### Crystals that contain tellurium and their mean nearest-neighbour distance and formation energy

The table below lists mean nearest-neighbour distance and formation energy for 10 crystals that contain tellurium. All values were calculated with LDA in SIESTA.

```
crystal,structure,mean nearest-neighbour distance (Å),formation energy (eV/atom)
Ge4SnTe4Se,P4mm,2.842,0.09
WSnTe4,P-6m2,2.900,0.07
PdWTe4,P-3m1,2.709,0.05
Ga4GeTe7,P-3m1,2.798,-0.17
TiWMo2Te8,P3m1,2.728,-0.26
CdHgTeS,P3m1,2.571,-0.30
WTeS,R3m,2.515,-0.49
NaLiGa2Te4,I-4,2.676,-0.55
Mg3CdTe2SeS,Pmm2,2.583,-0.92
Li5ScTeN2,P4/mmm,2.106,-0.98
```

Crystals with a larger mean nearest-neighbour distance mostly have a higher formation energy as well. It is a tendency, not a strict rule. NaLiGa2Te4 is one case that doesn't fit. Its mean nearest-neighbour distance of 2.676 Å is larger than the 2.571 Å of CdHgTeS. Its formation energy of -0.55 eV/atom is lower than the -0.30 eV/atom of CdHgTeS.

Ge4SnTe4Se has the highest formation energy in the table, at 0.09 eV/atom. Li5ScTeN2 has the lowest, at -0.98 eV/atom. CdHgTeS has a mean nearest-neighbour distance of 2.571 Å and Mg3CdTe2SeS one of 2.583 Å, nearly the same. The formation energy is -0.30 eV/atom for CdHgTeS but -0.92 eV/atom for Mg3CdTe2SeS.